I used VASP 6.6.1 with PBEsol to calculate the mean nearest-neighbour distance, density and formation energy of 11 crystals of three elements. The table collects the results. The mean atomic mass is listed for reference and follows from the formula alone.

| crystal | mean nearest-neighbour distance (Å) | density (g/cm³) | formation energy (eV/atom) | mean atomic mass (u) |
|---|---|---|---|---|
| BaSrPb6 (Fm-3m) | 3.5219 | 9.865 | -0.40 | 183.52 |
| Hf6CO (P312) | 2.2252 | 13.260 | -0.99 | 137.37 |
| La6AlSn (P4/mmm) | 3.4629 | 6.828 | -0.36 | 122.39 |
| Cs4PCl (P-6m2) | 3.4777 | 4.258 | -0.74 | 99.68 |
| ZrTa7Si8 (Amm2) | 2.6479 | 10.339 | -0.36 | 98.91 |
| BiOF (Pbcm) | 2.3382 | 9.259 | -1.88 | 81.33 |
| NaLaS2 (R-3m) | 2.8902 | 3.790 | -1.86 | 56.51 |
| MnCdO2 (P3m1) | 2.0791 | 5.685 | -1.11 | 49.84 |
| Ti4TeS7 (R3m) | 2.4106 | 3.869 | -1.25 | 45.29 |
| TiNbS4 (I4_1/a) | 2.3406 | 4.077 | -0.92 | 44.84 |
| LiCdB2 (P-6m2) | 2.0099 | 4.829 | 0.23 | 35.24 |

In most pairs of crystals, the one with the higher mean atomic mass also has the higher density. One deviation concerns NaLaS2 and LiCdB2: with 56.51 u against 35.24 u, NaLaS2 has the higher mean atomic mass, yet its density, 3.790 g/cm³, is lower than the 4.829 g/cm³ of LiCdB2. Although the atoms of NaLaS2 are heavier than those of LiCdB2, NaLaS2 has the lower density, because its volume per atom is 24.758 Å³ compared with 12.118 Å³. Compared with ZrTa7Si8, La6AlSn is also out of line. Its mean atomic mass is higher (122.39 u against 98.91 u), whereas its density is lower (6.828 g/cm³ against 10.339 g/cm³). The lower density of La6AlSn comes from the larger volume per atom: 29.764 Å³ for La6AlSn against 15.886 Å³ for ZrTa7Si8. This more than makes up for the heavier atoms of La6AlSn. A mean density of 3.912 g/cm³ is found for the 3 crystals that contain sulfur, against 8.040 g/cm³ for the remaining ones.